For 10 crystals that contain zinc, I calculated the density, band gap and mean nearest-neighbour distance with MS2 as implemented in GPAW 26.7.0. The results are collected in the following table. The column with the mean atomic mass is determined by the formula of each crystal rather than by the calculations.

| crystal | structure | density (g/cm³) | band gap (eV) | mean atomic mass (u) | mean nearest-neighbour distance (Å) |
|---|---|---|---|---|---|
| YZn | CsCl type | 5.74 | 0.00 | 77 | 3.072 |
| Y2ZnCu | Heusler | 5.94 | 0.00 | 77 | 3.031 |
| ZnCdHgTe3 | P3m1 | 6.57 | 0.40 | 127 | 2.717 |
| ZnAu | CsCl type | 14.28 | 0.00 | 131 | 2.706 |
| MgZnSe2 | P4/mmm | 5.30 | 0.00 | 62 | 2.687 |
| ZnTe | zinc blende | 5.75 | 1.61 | 96 | 2.626 |
| ZnS | rock salt | 5.03 | 0.00 | 49 | 2.524 |
| Zn2TeSe | R3m | 5.56 | 0.89 | 84 | 2.494 |
| ZnSiAs2 | I-42d | 4.73 | 1.38 | 61 | 2.384 |
| ZnS | wurtzite | 4.13 | 2.57 | 49 | 2.334 |

Crystals with a higher mean atomic mass tend to have a higher density as well, although the trend is not without exceptions. For Zn2TeSe and Y2ZnCu, the trend is reversed: Zn2TeSe has the higher mean atomic mass of the two (84 u and 77 u), but the density of Zn2TeSe (5.56 g/cm³) is lower than that of Y2ZnCu (5.94 g/cm³). The lower density of Zn2TeSe compared with Y2ZnCu comes from its volume per atom, 25.21 Å³ against 21.43 Å³. This outweighs the heavier atoms of Zn2TeSe. ZnAu has the highest density in the table, at 14.28 g/cm³, while the lowest density, 4.13 g/cm³, belongs to ZnS (wurtzite).